Using VASP at the r2SCAN level, we computed the band gap and effective electron mass of 12 crystals that contain oxygen. The table collects these results. Keep in mind that the geometries come from a PBEsol relaxation carried out beforehand.

| crystal | structure | band gap (eV) | electron mass (mₑ) |
|---|---|---|---|
| ScGa2InO6 | R3 | 3.5 | 0.318 |
| MoTe2O9 | Cmmm | 0.8 | 0.363 |
| MgZnAl4O8 | F-43m | 5.2 | 0.378 |
| Cs3Rb5O4 | R3m | 0.8 | 0.402 |
| SiPb6O8 | P6_3mc | 2.7 | 0.415 |
| K2Na2Cl2O | I4/mmm | 1.6 | 0.474 |
| BaSrTi2O6 | Fm-3m | 2.2 | 0.606 |
| NaLiTa2Ge2O10 | C2 | 4.0 | 0.685 |
| SrHf2PbO6 | Amm2 | 3.9 | 0.768 |
| Ba2SrWO6 | R-3 | 3.3 | 0.862 |
| ZnSnBi2O6 | R3 | 3.5 | 0.975 |
| AlCuW2O8 | C2/c | 0.9 | 1.574 |

Knowing the band gap of a crystal here tells us little about its effective electron mass. Not all of these crystals need be possible to make. The calculations do not settle that question, and some entries exist only on paper.